Computed maximum atomic spin moment, minimum optical phonon frequency and maximum zone-centre phonon frequency without LO shift of crystals of three elements

We calculate the maximum atomic spin moment, minimum optical phonon frequency and maximum zone-centre phonon frequency without LO shift of 7 crystals of three elements with PBEsol, using VASP 6.6.1, and collect the results below. Unlike the other columns, the mean atomic mass follows from the formula rather than from the calculations.

```
crystal                    max. spin moment of an atom (μB)  min. optical phonon at Γ (cm⁻¹)  max. phonon at Γ, no LO shift (cm⁻¹)  mean atomic mass (u)
CaFeH3 (cubic perovskite)                             1.105                              218                                1458.9                  19.8
MgCrO2 (P4/mmm)                                       1.914                               70                                 678.0                  27.1
CuCrO2 (R-3m)                                         2.817                              140                                 681.0                  36.9
ZnCuO2 (P3m1)                                         0.532                               81                                 485.1                  40.2
MnNi2P (Heusler)                                      3.321                              151                                 255.5                  50.8
Mn2SeS (P-6m2)                                        3.633                              101                                 275.6                  55.2
Co2ReSi (Heusler)                                     0.978                             -105                                 266.4                  83.0
```

Crystals with a higher maximum zone-centre phonon frequency without LO shift mostly have a lower mean atomic mass. The trend fails for CuCrO2 against MgCrO2: CuCrO2 leads in maximum zone-centre phonon frequency without LO shift (681.0 cm⁻¹ against 678.0 cm⁻¹), but its mean atomic mass is higher (36.9 u against 27.1 u). At 1458.9 cm⁻¹, the maximum zone-centre phonon frequency without LO shift of CaFeH3 is the highest in the set. MnNi2P has the lowest, 255.5 cm⁻¹. The table lists imaginary phonon frequencies as negative values. Any such value shows that the structure is unstable in the form given here.